For 10 tin vacancies in crystals that contain tin, maximum shift of a host atom and outward shift of the neighbours were calculated with GFN1-xTB using tblite 0.8.0. The results are given below.

```
crystal    crystal structure                                                               defect  max. shift of a host atom (Å)  mean outward shift of neighbours (Å)
Ge2Sn                  P-3m1                                         Sn vacancy, cell of 23 atoms                           0.34                                 -0.22
SiGe3Sn4                  Pm                           Sn vacancy (site 1 of 4), cell of 31 atoms                           0.38                                 -0.32
Si5Ge7Sn2               Imm2                                         Sn vacancy, cell of 27 atoms                           0.44                                 -0.35
SiGe2Sn                  R3m                           Sn vacancy (site 1 of 2), cell of 31 atoms                           0.54                                 -0.43
GeSn                    P3m1                           Sn vacancy (site 3 of 3), cell of 23 atoms                           0.72                                 -0.44
Si2GeSn                 Pmm2  Sn vacancy, +2% biaxial strain in the (001) plane, cell of 31 atoms                           0.65                                 -0.44
Si5GeSn2                Cmm2                                         Sn vacancy, cell of 31 atoms                           0.66                                 -0.47
SiSn                     R3m                           Sn vacancy (site 5 of 5), cell of 29 atoms                           2.42                                 -0.77
Ge11Sn5                 Pmm2                           Sn vacancy (site 2 of 3), cell of 31 atoms                           2.55                                 -0.79
Sn                  P6_3/mmc                           Sn vacancy (site 1 of 2), cell of 31 atoms                           0.97                                 -0.80
```

A larger maximum shift of a host atom is mostly accompanied by a smaller outward shift of the neighbours. Compare the Sn vacancy in GeSn (maximum shift of a host atom 0.72 Å, outward shift of the neighbours -0.44 Å) with the Sn vacancy in Si5GeSn2 (maximum shift of a host atom 0.66 Å, outward shift of the neighbours -0.47 Å). Here the crystal with the larger maximum shift of a host atom has the larger outward shift of the neighbours.